## Minimum direct gap, formation energy and volume per atom of crystals that contain gold

LDA calculations performed in VASP 6.6.1 provide the minimum direct gap, formation energy and volume per atom of the 10 crystals that contain gold collected here.

| crystal | minimum direct gap (eV) | formation energy (eV/atom) | volume per atom (Å³) |
|---|---|---|---|
| Ag3AuS2 (R32) | 1.4 | -0.040 | 21.8 |
| CuAuO (Cmme) | 0.2 | -0.289 | 14.3 |
| In2Au2Se3S (C2) | 0.7 | -0.292 | 24.2 |
| SrAu2S4 (I4_1/a) | 1.0 | -0.788 | 21.4 |
| GaAuC2O6 (R-3) | 1.4 | -1.395 | 10.3 |
| SrAu2O4 (I4_1/a) | 1.7 | -1.454 | 13.4 |
| AlGaAu2O4 (R-3m) | 1.6 | -1.856 | 11.2 |
| YAuS2O8 (Amm2) | 2.6 | -1.922 | 13.6 |
| AlAuO2 (R-3m) | 1.8 | -2.245 | 10.8 |
| LuAuO2 (P6_3/mmc) | 2.4 | -2.480 | 15.0 |

A larger minimum direct gap is, for most entries, accompanied by a lower formation energy. Compared with In2Au2Se3S, Ag3AuS2 combines a larger minimum direct gap (1.4 eV versus 0.7 eV) with a higher formation energy (-0.040 eV/atom versus -0.292 eV/atom), contrary to the tendency stated above.

Calculations such as these cannot establish that every crystal listed can be made. Some of them exist only on paper.